Crystals of space group Imm2: mean nearest-neighbour distance and effective electron mass

Below are the mean nearest-neighbour distance and effective electron mass of 11 crystals of space group Imm2, each calculated with PBEsol using the unnamed code.

```
crystal        mean nearest-neighbour distance (Å)  electron mass (mₑ)
Sr2Ca2Bi2O                                    2.77               0.198
NaLi3AgBr2Cl3                                 2.63               0.417
NaLi3Cu4O4                                    1.89               0.650
Sr2Ca2As2O                                    2.63               0.254
YSc3InN5                                      2.25               0.287
Sr2Ca2Sb2O                                    2.75               0.205
CsRbO2                                        2.17               0.598
Si2GeSnO8                                     1.80               0.307
Mg2Cd2SiSnO8                                  1.91               0.258
Si7Ge3                                        2.37               0.235
KYPdO3                                        2.10               0.474
```

On the whole, a larger effective electron mass mostly comes with a smaller mean nearest-neighbour distance here. Compare NaLi3AgBr2Cl3 with Mg2Cd2SiSnO8: NaLi3AgBr2Cl3 has the larger effective electron mass (0.417 mₑ versus 0.258 mₑ), but a mean nearest-neighbour distance (2.63 Å) that is larger than that of Mg2Cd2SiSnO8 (1.91 Å). The largest effective electron mass in the table belongs to NaLi3Cu4O4, at 0.650 mₑ, and the smallest to Sr2Ca2Bi2O, at 0.198 mₑ.